For 7 films with (11-20) faces that contain lead, surface energy and band gap were calculated with PBEsol using Quantum ESPRESSO 7.5. The results are listed below.

```
crystal          crystal structure    film  surface energy (J/m²)  band gap (eV)
HgPbTeS(11-20)                 R3m   7.2 Å                  0.209            1.1
SnPbTeS(11-20)                 R3m   4.3 Å                  0.234            1.2
SnPb4Te5(11-20)               R-3m   9.1 Å                  0.326            0.7
SnPbSeS(11-20)                 R3m  10.5 Å                  0.411            0.4
MgPb2(11-20)                 P-6m2   5.2 Å                  0.444            0.0
SiPbC2(11-20)                  R3m   5.1 Å                  1.123            0.0
Sc4CdPb(11-20)               P-6m2   7.5 Å                  1.179            0.0
```

In most pairs of crystals, the one with the larger band gap has the lower surface energy. The tendency does not hold for SnPbTeS(11-20) and HgPbTeS(11-20). With band gap values of 1.2 eV and 1.1 eV, the surface energy of SnPbTeS(11-20) is higher: 0.234 J/m² against 0.209 J/m². Of the crystals, 3 contain tellurium. Their surface energy averages 0.256 J/m², against 0.789 J/m² for the remainder.